### Minimum direct gaps of crystals that contain zinc

We ran r2SCAN calculations in the unnamed code for 8 crystals that contain zinc. The table shows the resulting minimum direct gaps. The crystal structures were relaxed beforehand with PBE. Note on the mass column: these values come from the formulas, not from the calculations.

```json
[
  {"crystal": "Mg6ZnS7", "structure": "R-3m", "minimum direct gap (eV)": 2.784, "mean atomic mass (u)": 31.1},
  {"crystal": "MgZn2O3", "structure": "P-3m1", "minimum direct gap (eV)": 2.370, "mean atomic mass (u)": 33.8},
  {"crystal": "Mg2ZnGeO4", "structure": "Amm2", "minimum direct gap (eV)": 2.190, "mean atomic mass (u)": 31.3},
  {"crystal": "ZnSnO3", "structure": "C2/m", "minimum direct gap (eV)": 2.098, "mean atomic mass (u)": 46.4},
  {"crystal": "MgZn3Se2S2", "structure": "P3m1", "minimum direct gap (eV)": 1.993, "mean atomic mass (u)": 55.3},
  {"crystal": "Mg3Zn4CdO8", "structure": "Pm", "minimum direct gap (eV)": 1.677, "mean atomic mass (u)": 35.9},
  {"crystal": "Zn4CdGeO6", "structure": "Cm", "minimum direct gap (eV)": 1.616, "mean atomic mass (u)": 45.2},
  {"crystal": "Zn2Cd3O5", "structure": "R-3m", "minimum direct gap (eV)": 0.475, "mean atomic mass (u)": 54.8}
]
```

In this table, the mean atomic mass tends to drop as the minimum direct gap rises. The tendency does not hold for ZnSnO3 compared with Mg3Zn4CdO8. ZnSnO3 has the larger minimum direct gap, 2.098 eV against 1.677 eV. Its mean atomic mass of 46.4 u is still higher than the 35.9 u of Mg3Zn4CdO8.

The comparison of MgZn3Se2S2 with Zn4CdGeO6 gives one more exception. Here MgZn3Se2S2 has the larger minimum direct gap of the two, at 1.993 eV compared with 1.616 eV. But MgZn3Se2S2 has a higher mean atomic mass, at 55.3 u compared with 45.2 u for Zn4CdGeO6. Among the entries, 3 contain cadmium. Their minimum direct gap averages 1.256 eV, while the other crystals average 2.287 eV.